The entries in the table are the ionisation energy and minimum direct gap of 8 films with (001) faces that contain fluorine, computed with PBE in GPAW 26.7.0. The atomic positions and cell shapes had already been relaxed with PBEsol before the present calculations.

```
crystal        crystal structure    film  ionisation energy (eV)  minimum direct gap (eV)
Li4NF(001)                I4_1/a   7.4 Å                     2.4                    1.038
K2MgH2F2(001)             I4/mmm  19.9 Å                     4.3                    3.663
NaZnF3(001)                 Pnma  10.8 Å                     7.2                    3.794
RbSO2F(001)               P2_1/m  20.4 Å                     6.0                    4.072
SnF2(001)               P4_12_12   8.2 Å                     5.5                    4.332
KF(001)                rock salt  21.2 Å                     5.7                    5.027
RbLiF2(001)                 C2/c   7.7 Å                     6.0                    5.126
NaPF6(001)                 Fm-3m  11.7 Å                     9.1                    6.881
```

If the crystals are compared in pairs, the one with the higher ionisation energy mostly has the larger minimum direct gap too. An exception is found in NaZnF3(001) and KF(001), where the crystal with the higher ionisation energy, NaZnF3(001) (7.2 eV against 5.7 eV), has the smaller minimum direct gap, 3.794 eV against 5.027 eV. Of the crystals listed, NaPF6(001) has the largest minimum direct gap, 6.881 eV, and Li4NF(001) the smallest, 1.038 eV.